Results of a calculation of mean nearest-neighbour distance and surface energy for films with (110) faces that contain oxygen

Collected here are the mean nearest-neighbour distance and surface energy of 9 films with (110) faces that contain oxygen. None of the values is taken from experiment, since each was obtained in a SevenNet-0+D3(BJ) calculation with SevenNet 0.13.0.

```
crystal        crystal structure    film  mean nearest-neighbour distance (Å)  surface energy (J/m²)
SiCO4(110)                C222_1   4.5 Å                                1.438                  0.619
HfSiO4(110)             I4_1/amd   9.4 Å                                1.721                  1.571
Y2Si2O7(110)                C2/m  16.3 Å                                1.746                  1.230
ZrTiO4(110)                 C2/m   3.6 Å                                1.902                  0.745
ZnO(110)             zinc blende   4.8 Å                                1.912                  1.178
Ba2YNbO6(110)              Fm-3m  11.9 Å                                2.177                  1.415
Ba3ZnN2O(110)             P4/mmm  11.5 Å                                2.269                  0.432
LaOF(110)           half-Heusler   6.1 Å                                2.402                  0.964
SrO(110)               rock salt   5.4 Å                                2.523                  1.482
```

No evident connection between the surface energy and the mean nearest-neighbour distance can be read from the table.